Calculated with PET-MAD-S 1.6 in UPET 0.3.1, the longitudinal speed of sound, mean nearest-neighbour distance and elastic constant C13 of 18 crystals of space group P3m1 are collected in the table below.

| crystal | longitudinal speed of sound (km/s) | mean nearest-neighbour distance (Å) | C13 (GPa) |
|---|---|---|---|
| Al2GaP3 | 7.00 | 2.365 | 38.15 |
| TiTa2Nb3N6 | 7.42 | 2.207 | 89.25 |
| Sc3AlGa2N6 | 7.68 | 1.976 | 119.89 |
| MgZrN2 | 7.45 | 2.080 | 68.03 |
| Al5BP2N4 | 9.64 | 1.893 | 84.44 |
| GeSn2Pb3 | 2.90 | 2.812 | 25.13 |
| GaInSb2 | 3.73 | 2.706 | 21.43 |
| Zn2HgS3 | 4.25 | 2.378 | 45.38 |
| HfTi4NbC6 | 8.40 | 2.199 | 134.51 |
| TaV2Si3C6 | 8.24 | 1.921 | 123.10 |
| GaIn2As2P | 4.42 | 2.513 | 33.14 |
| LiInS2 | 4.14 | 2.408 | 19.49 |
| Cd4SeS3 | 3.95 | 2.558 | 42.32 |
| Mg2CdTe2Se | 3.72 | 2.699 | 26.88 |
| Al6AsP5 | 7.33 | 2.376 | 37.23 |
| Al3In3Sb5P | 4.12 | 2.669 | 29.12 |
| Ge8Sn4Te8SeS3 | 3.14 | 2.789 | 20.59 |
| MoSi3C4 | 9.32 | 1.899 | 104.19 |

In general, a higher longitudinal speed of sound goes with a smaller mean nearest-neighbour distance in this table. Compare HfTi4NbC6 and Sc3AlGa2N6. Although the longitudinal speed of sound of HfTi4NbC6 is higher (8.40 km/s against 7.68 km/s), its mean nearest-neighbour distance (2.199 Å) is larger than the 1.976 Å of Sc3AlGa2N6.